# Calculated ionisation energy, mean nearest-neighbour distance and band gap of films with (100) faces

For 12 films with (100) faces I calculated the ionisation energy, mean nearest-neighbour distance and band gap with PBEsol, using VASP 6.6.1, and the following table sets out the results.

```
crystal	crystal structure	film	ionisation energy (eV)	mean nearest-neighbour distance (Å)	band gap (eV)
InAlN2(100)	Pmn2_1	4.9 Å	5.227	1.901	0.76
CdO(100)	P4_2/mnm	12.2 Å	5.674	2.131	0.23
HfTiO4(100)	Pmma	5.8 Å	6.526	1.905	2.28
MgSiO3(100)	–	10 Å, Si at the surface	6.519	1.774	3.18
Ga2InP3(100)	I-4m2	7.9 Å	5.211	2.371	1.03
GaIn2Sb3(100)	I-4m2	9.0 Å	4.522	2.736	0.47
Zn4CdSe5(100)	I-4m2	6.1 Å	5.547	2.427	1.67
AlPO4(100)	I-4	10.1 Å	8.389	1.577	3.90
TaNO(100)	C2/m	12.4 Å	6.918	1.928	2.19
ZrHfO4(100)	Cmmm	6.8 Å	7.427	1.985	3.97
Sr4MgZnN4(100)	Cmmm	5.4 Å	2.936	2.149	0.22
Ag2Se(100)	P2_12_12_1	4.5 Å	5.482	2.524	1.25
```

If I compare two crystals from the table, the one with the higher ionisation energy more often than not has the larger band gap. I would point to CdO(100) and Ga2InP3(100) as a case that goes against this. Although CdO(100) has the higher ionisation energy (5.674 eV, compared with 5.211 eV), its band gap (0.23 eV) is smaller than that of Ga2InP3(100) (1.03 eV). If I average the ionisation energy over the 6 crystals that contain oxygen, I get 6.909 eV. For the rest the mean is 4.821 eV. The ionisation energy ranges from 2.936 eV for Sr4MgZnN4(100) up to 8.389 eV for AlPO4(100).